# The bulk modulus, transverse speed of sound and elastic constant C11 of crystals of three elements

Below, 20 crystals of three elements are compared by their bulk modulus, transverse speed of sound and elastic constant C11, each calculated with PET-OMat-S as implemented in UPET.

| crystal | bulk modulus (GPa) | transverse speed of sound (km/s) | C11 (GPa) |
|---|---|---|---|
| Cs6ZnSe4 (P6_3mc) | 15 | 1.339 | 24 |
| TlGeI3 (cubic perovskite) | 21 | 1.375 | 44 |
| Li5InP (P4/mmm) | 25 | 2.441 | 49 |
| TaNbTe8 (P422) | 27 | 1.284 | 39 |
| Ga2NiSe4 (I-42m) | 31 | 1.712 | 46 |
| Na2AgN (P4/mmm) | 32 | 2.295 | 58 |
| Ga2InBi3 (I-4m2) | 33 | 1.504 | 57 |
| Mg3Se2S (I-4m2) | 48 | 2.407 | 75 |
| Si2Ge2Sn (R3m) | 60 | 3.059 | 118 |
| Si12Sn3C (P3m1) | 78 | 3.583 | 138 |
| CaAl2C2 (P-3m1) | 120 | 5.916 | 280 |
| Co2CuAg (P-6m2) | 143 | 2.381 | 241 |
| Mn3GaN (Pm-3m) | 152 | 3.055 | 270 |
| Fe2Pd3Pt3 (P4mm) | 172 | 2.272 | 233 |
| CoMoSi (half-Heusler) | 177 | 3.050 | 268 |
| Y2Sc5N7 (R-3m) | 180 | 5.351 | 363 |
| HfWB (P3m1) | 186 | 2.345 | 332 |
| Al4Pt3Ir (R3) | 190 | 2.444 | 289 |
| HfTi5O6 (P-6) | 215 | 4.667 | 375 |
| TaVC (P3m1) | 221 | 2.939 | 406 |

The elastic constant C11 and the bulk modulus tend to rise together, with a higher elastic constant C11 generally accompanied by a higher bulk modulus. CaAl2C2 does not fit this tendency: its elastic constant C11 is higher than that of Fe2Pd3Pt3 (280 GPa against 233 GPa), yet its bulk modulus is lower (120 GPa against 172 GPa). Among these crystals, TaVC has the highest bulk modulus at 221 GPa, while Cs6ZnSe4 has the lowest at 15 GPa. Of the crystals in the table, 3 contain selenium. Their mean bulk modulus is 31 GPa, against 120 GPa for the others.